### Effective electron mass and volume per atom: crystals of space group Pm

Each of the 13 crystals of space group Pm in this table has its effective electron mass and volume per atom given, calculated with PBE in GPAW.

| crystal | electron mass (mₑ) | volume per atom (Å³) |
|---|---|---|
| ZrSi7C8 | 0.458 | 11.25 |
| SiGeSn2O8 | 0.223 | 10.66 |
| Sc2BiSbTe4Se2 | 0.403 | 32.33 |
| Zn8Te3Se2S3 | 0.109 | 24.22 |
| Al3InO6 | 0.327 | 11.15 |
| W2GeSnO10 | 0.744 | 18.03 |
| SiGe5N8 | 0.269 | 12.48 |
| GaAl3As4 | 0.101 | 23.68 |
| Si2GeN4 | 0.407 | 11.41 |
| Cs4SnPb3I12 | 0.583 | 48.19 |
| ScIn2BN4 | 0.195 | 12.95 |
| Rb3KCl2F2 | 0.508 | 32.25 |
| Cs3KAg2As2 | 0.288 | 36.84 |

In this table the effective electron mass and the volume per atom show no clear relation. Of the crystals here, 4 contain silicon. The volume per atom averages 11.45 Å³ among them and 26.63 Å³ among the rest. Whether all of these crystals can be made is not something these calculations show. Some are known only on paper.